Calculated mean nearest-neighbour distance, elastic constant C33 and Young's modulus of crystals that contain yttrium

The table lists the mean nearest-neighbour distance, elastic constant C33 and Young's modulus of 9 crystals that contain yttrium. All values were calculated with PBEsol in GPAW.

| crystal | structure | mean nearest-neighbour distance (Å) | C33 (GPa) | Young's modulus (GPa) |
|---|---|---|---|---|
| LaYAl2O6 | P4/mmm | 2.010 | 382 | 345.3 |
| YTaSi2O8 | I-4 | 1.747 | 319 | 272.5 |
| YTaGe2O8 | I-4 | 1.852 | 298 | 217.4 |
| YTaSiGeO8 | I-4 | 1.798 | 302 | 203.2 |
| YVAl6 | I4mm | 2.754 | 184 | 180.3 |
| YNbSN2 | P-6m2 | 2.181 | 233 | 174.4 |
| YAlN2 | P3m1 | 1.993 | 198 | 116.6 |
| Y4As2S3 | P-6m2 | 2.715 | 133 | 83.5 |
| Y4P2Se3 | P-6m2 | 2.776 | 123 | 51.8 |

The Young's modulus ranges from 51.8 GPa for Y4P2Se3 to 345.3 GPa for LaYAl2O6. Crystals with a higher elastic constant C33 mostly have a higher Young's modulus as well. An exception is YTaSiGeO8. Its elastic constant C33 of 302 GPa is higher than the 298 GPa of YTaGe2O8. Its Young's modulus of 203.2 GPa is lower than the 217.4 GPa of YTaGe2O8.